Results for crystals of space group R3m that contain germanium: elastic constant C12, estimated Vickers hardness, elastic constant C33 and mean nearest-neighbour distance

Calculated values of elastic constant C12, estimated Vickers hardness, elastic constant C33 and mean nearest-neighbour distance are given below for 10 crystals of space group R3m that contain germanium. All calculations were performed with MACE-MPA-0 in MACE 0.3.16.

```
crystal	C12 (GPa)	estimated Vickers hardness (GPa)	C33 (GPa)	mean nearest-neighbour distance (Å)
Si7GeC8	134	23.03	503.31	1.9050
GeSnC3	138	7.87	334.04	1.9281
Si6GeSnC6	90	12.36	271.32	1.9521
Si5Ge4C	58	5.69	147.79	2.2641
Si9Ge	53	7.24	170.58	2.3692
Si7Ge3	52	7.08	165.38	2.3831
Si5Ge3Sn2	49	4.82	134.19	2.4523
SiGe9	46	6.52	148.25	2.4541
Ge4Sn	43	4.45	116.90	2.5086
Si2Ge5Sn3	49	3.91	105.18	2.5171
```

The mean nearest-neighbour distance ranges from 1.9050 Å for Si7GeC8 to 2.5171 Å for Si2Ge5Sn3. Where the mean nearest-neighbour distance is larger, the elastic constant C12 is usually lower.

An exception is seen for Si2Ge5Sn3 and SiGe9: Si2Ge5Sn3 has the larger mean nearest-neighbour distance of the two (2.5171 Å against 2.4541 Å), yet its elastic constant C12 is higher (49 GPa against 46 GPa). The crystals GeSnC3 and Si6GeSnC6 have nearly the same mean nearest-neighbour distance (1.9281 Å and 1.9521 Å) but clearly different values of elastic constant C12 (138 GPa and 90 GPa).